Using SIESTA 5.4.2, I obtained the elastic constant C11 and shear modulus of 17 crystals that contain tin at the PBEsol level. These calculated values are listed in the table.

| crystal | structure | C11 (GPa) | shear modulus (GPa) |
|---|---|---|---|
| K4SnP2 | R-3m | 31.83 | 7.6 |
| KInSn | half-Heusler | 52.90 | 14.7 |
| Sn4Pb | I-4m2 | 66.15 | 18.1 |
| MgSnAs2 | I-42d | 69.94 | 21.4 |
| La3Sn | Cu3Au type | 73.91 | 27.4 |
| GeSn | zinc blende | 80.47 | 30.3 |
| Sn2TeS | P4/mmm | 93.54 | 30.2 |
| MgSnSe2 | P4/mmm | 100.78 | 33.1 |
| SnSiO4 | F-43m | 110.83 | 15.3 |
| Si3Sn | P-4m2 | 140.94 | 45.5 |
| Si3Sn | R3m | 141.24 | 47.1 |
| Si9Sn | I-4m2 | 168.72 | 55.2 |
| Si11Sn | P-4m2 | 171.90 | 56.2 |
| ZnCdSn2O4 | P4/mmm | 203.17 | 42.1 |
| SnN | rock salt | 217.97 | 57.8 |
| SnO2 | I4_1/amd | 265.57 | 44.7 |
| SiSnC2 | R3m | 331.23 | 116.6 |

At 116.6 GPa, the shear modulus of SiSnC2 is the highest in the table. The lowest shear modulus, 7.6 GPa, belongs to K4SnP2. I observe a general tendency for the shear modulus to be higher in crystals whose elastic constant C11 is higher, with some exceptions. I find a departure from this tendency in SnSiO4 and La3Sn. The elastic constant C11 is 110.83 GPa for SnSiO4 and 73.91 GPa for La3Sn, so it is higher for SnSiO4, yet the shear modulus of SnSiO4, 15.3 GPa, is lower than the 27.4 GPa of La3Sn. Of the crystals in the table, 6 contain silicon. Their shear modulus averages 56.0 GPa, against 29.8 GPa for all others.